## Calculated values of surface energy relative to the bulk and H2, electron affinity and band gap for films with (001) faces

For 6 films with (001) faces, we calculated the surface energy relative to the bulk and H2, electron affinity and band gap with PBE, using VASP. The results are given below.

| crystal | crystal structure | film | surface energy against bulk and H2 (J/m²) | electron affinity (eV) | band gap (eV) |
|---|---|---|---|---|---|
| SiGe(001) | Pnma | 3.4 Å, H-capped | 0.2 | 3.4 | 1.433 |
| Si2Ge(001) | C2/c | 9.7 Å, H-capped | 0.1 | 3.7 | 0.827 |
| SiGe4(001) | C2/m | 16.5 Å, H-capped | 0.5 | 3.8 | 0.809 |
| Si(001) | diamond | 9.6 Å, H-capped | 0.5 | 3.8 | 1.322 |
| SiGe2(001) | Cmcm | 9.9 Å, H-capped | 0.2 | 3.9 | 0.496 |
| Sn(001) | diamond | 6.6 Å, H-capped | 0.6 | 4.1 | 0.979 |

The electron affinity mostly increases together with the surface energy relative to the bulk and H2. Compared with SiGe2(001), SiGe4(001) has a higher surface energy relative to the bulk and H2 (0.5 J/m² against 0.2 J/m²) but a smaller electron affinity (3.8 eV against 3.9 eV), contrary to the trend. The electron affinity spans from 3.4 eV for SiGe(001) to 4.1 eV for Sn(001).